Values of band gap, formation energy and mean nearest-neighbour distance for 16 crystals that contain lanthanum follow. They were calculated with PW91 in VASP. The formula alone gives the mean atomic mass. It is not a calculated result.

| crystal | band gap (eV) | formation energy (eV/atom) | mean nearest-neighbour distance (Å) | mean atomic mass (u) |
|---|---|---|---|---|
| LaAgBiSb (P4/nmm) | 0.00 | -0.70 | 3.09 | 144.38 |
| LaPdBiSb (P4/nmm) | 0.00 | -0.85 | 3.02 | 144.02 |
| LaRu2P2 (I4/mmm) | 0.00 | -1.04 | 2.52 | 80.60 |
| LaAlGe (P4/nmm) | 0.00 | -0.51 | 2.88 | 79.51 |
| LaCu2Si (R-3m) | 0.00 | -0.39 | 2.60 | 73.52 |
| LaLuO3 (I4/mcm) | 3.03 | -3.56 | 2.23 | 72.38 |
| LaNi2Si (R-3m) | 0.00 | -0.67 | 2.53 | 71.10 |
| LaLu2YO6 (P4/mmm) | 2.07 | -3.16 | 2.27 | 67.38 |
| LaYO3 (P3m1) | 4.02 | -3.56 | 2.33 | 55.16 |
| LaLuYScO6 (R3) | 4.06 | -3.55 | 2.18 | 54.37 |
| LaScO3 (P3m1) | 3.47 | -3.44 | 2.20 | 46.37 |
| LaAlO3 (P3m1) | 2.08 | -2.87 | 2.04 | 42.78 |
| LaVO4 (I4_1/amd) | 2.94 | -3.14 | 1.86 | 42.31 |
| LaYSc2O6 (P4/mmm) | 2.58 | -3.30 | 2.18 | 41.37 |
| LaYV2O8 (I-4m2) | 2.85 | -3.12 | 1.84 | 38.14 |
| LaYAl2O6 (P4/mmm) | 3.15 | -3.36 | 2.03 | 37.78 |

In most cases a crystal with a larger mean nearest-neighbour distance also has a higher mean atomic mass. Compared with LaRu2P2, LaCu2Si has the larger mean nearest-neighbour distance (2.60 Å against 2.52 Å), yet its mean atomic mass of 73.52 u is lower than the 80.60 u of LaRu2P2. The mean nearest-neighbour distance ranges from 1.84 Å for LaYV2O8 to 3.09 Å for LaAgBiSb.